Calculated refractive index, static permittivity and band gap for 12 crystals that contain sulfur are tabulated here. Method: r2SCAN, program: unnamed code.

<table>
<tr><th>crystal</th><th>structure</th><th>long-wavelength refractive index</th><th>static relative permittivity</th><th>band gap (eV)</th></tr>
<tr><td>Li2S</td><td>antifluorite</td><td>1.9</td><td>7.2</td><td>3.87</td></tr>
<tr><td>BeS</td><td>zinc blende</td><td>2.2</td><td>7.1</td><td>3.59</td></tr>
<tr><td>ZnS</td><td>P3m1</td><td>2.3</td><td>8.5</td><td>2.72</td></tr>
<tr><td>CuCSN</td><td>R3m</td><td>2.1</td><td>5.3</td><td>2.38</td></tr>
<tr><td>Mg2TeS</td><td>P3m1</td><td>2.1</td><td>7.3</td><td>2.15</td></tr>
<tr><td>YAuS2</td><td>R-3m</td><td>2.4</td><td>9.7</td><td>2.14</td></tr>
<tr><td>AlS</td><td>Pnnm</td><td>2.3</td><td>8.0</td><td>2.12</td></tr>
<tr><td>CdZnS2</td><td>P-4m2</td><td>2.3</td><td>9.0</td><td>1.93</td></tr>
<tr><td>Ga2SiS</td><td>I-42d</td><td>3.2</td><td>13.9</td><td>1.70</td></tr>
<tr><td>CdS</td><td>wurtzite</td><td>2.3</td><td>8.9</td><td>1.63</td></tr>
<tr><td>Ga2InAg3S6</td><td>C2/m</td><td>2.6</td><td>11.8</td><td>1.40</td></tr>
<tr><td>Tl2TeS4</td><td>I4/m</td><td>3.0</td><td>26.7</td><td>1.16</td></tr>
</table>

Crystals with a larger band gap mostly have a lower static permittivity. Not every pair follows this. For Li2S the band gap is 3.87 eV, for CuCSN it is 2.38 eV, yet the static permittivity of Li2S, at 7.2, is higher than the 5.3 of CuCSN. Mg2TeS and ZnS give one more exception. Although the band gap of ZnS is larger (2.72 eV compared with 2.15 eV), the static permittivity of ZnS is higher: 8.5 compared with 7.3 for Mg2TeS. Of all entries, Li2S has the largest band gap at 3.87 eV, while Tl2TeS4 has the smallest at 1.16 eV.